**Calculated density of states near the Fermi level, degree of spin polarisation near the Fermi level and net spin moment per atom for crystals of two elements**

This table covers 14 crystals of two elements. Its columns hold the density of states near the Fermi level, degree of spin polarisation near the Fermi level and net spin moment per atom, which we obtain from PW91 calculations in GPAW. All structures here are relaxed beforehand with PBE. The formula gives the mean atomic mass directly, independent of the calculations.

| crystal | structure | mean atomic mass (u) | DOS within 0.2 eV of the Fermi level (states/eV per atom) | degree of spin polarisation (%) | net moment per atom (μB) |
|---|---|---|---|---|---|
| MnO | rock salt | 35.5 | 0.468 | 41 | 2.366 |
| MnSi | P2_13 | 41.5 | 0.625 | 49 | 0.469 |
| FeS | zinc blende | 44.0 | 0.779 | 25 | 0.259 |
| Fe7Co | Cmmm | 56.2 | 0.910 | 23 | 2.192 |
| FeNi | P4/mmm | 57.3 | 0.640 | 41 | 1.616 |
| FeCo | CsCl type | 57.4 | 0.717 | 56 | 2.256 |
| FeCo | WC type | 57.4 | 1.592 | 51 | 1.966 |
| FeCo2 | I4/mmm | 57.9 | 0.793 | 51 | 1.911 |
| MnMo | R-3m | 75.4 | 1.237 | 4 | 0.771 |
| FePd | P4/mmm | 81.1 | 0.685 | 61 | 1.646 |
| FePt | P4/mmm | 125.5 | 0.666 | 41 | 1.641 |
| FePt2 | I4/mmm | 148.7 | 0.708 | 31 | 1.200 |
| VPt3 | I4/mmm | 159.0 | 0.922 | 34 | 0.167 |
| CrAu4 | I4/m | 168.0 | 0.487 | 27 | 0.770 |

In this table, the density of states near the Fermi level and the degree of spin polarisation near the Fermi level show no clear relation. We follow one element down its group in FeNi 0.640 states/eV per atom, FePd 0.685 states/eV per atom, FePt 0.666 states/eV per atom. The density of states near the Fermi level changes direction along the way.